This table holds calculated values of the formation energy, volume per atom and Young's modulus for 17 crystals that contain silver. The calculations were done in UPET 0.3.1 at the PET-OMat-S level.

```
crystal              formation energy (eV/atom)  volume per atom (Å³)  Young's modulus (GPa)
AgRu3 (Cu3Au type)                       0.6072                14.628                    260
AgMo3 (Cu3Au type)                       0.4056                15.903                    219
Co9CuAg2 (Pm)                            0.1979                12.121                    146
Cs4AgRhC4 (P-3m1)                        0.1913                30.500                     24
Cu4Ag3Rh (Pmm2)                          0.1173                14.379                     95
Hf2Ag (Cmcm)                             0.0778                20.352                     94
AgSn3 (P-6m2)                            0.0486                25.328                     34
AlCu4Ag3 (Pmm2)                          0.0154                14.438                     72
AlAgRhRu (F-43m)                        −0.0402                14.771                    136
Ta4Co7Ag (C2/m)                         −0.0518                13.291                    254
Ni4CuAgSnSb (I-4m2)                     −0.0708                14.074                     92
InAgAuPd (P3m1)                         −0.1123                18.735                     51
LiAg2 (P-3m1)                           −0.1276                16.886                     51
CdCuAgSiTe4 (I-4)                       −0.1829                30.458                     44
CdAg2HgAs2S6 (P1)                       −0.2029                23.620                     34
AlGaAg2Te4 (I-4)                        −0.3304                31.587                     43
Cs5AgSe3 (P-62m)                        −0.8882                48.099                      6
```

Crystals with a larger volume per atom mostly have a lower Young's modulus, although this is a tendency rather than a strict rule. Not every pair follows this. Although AgMo3 has a larger volume per atom than Ni4CuAgSnSb (15.903 Å³ against 14.074 Å³), its Young's modulus is higher (219 GPa against 92 GPa). For the Young's modulus, the two extremes are AgRu3, at 260 GPa, and Cs5AgSe3, at 6 GPa. We should keep in mind that these results do not show whether each crystal can be made. Some are known only from calculations.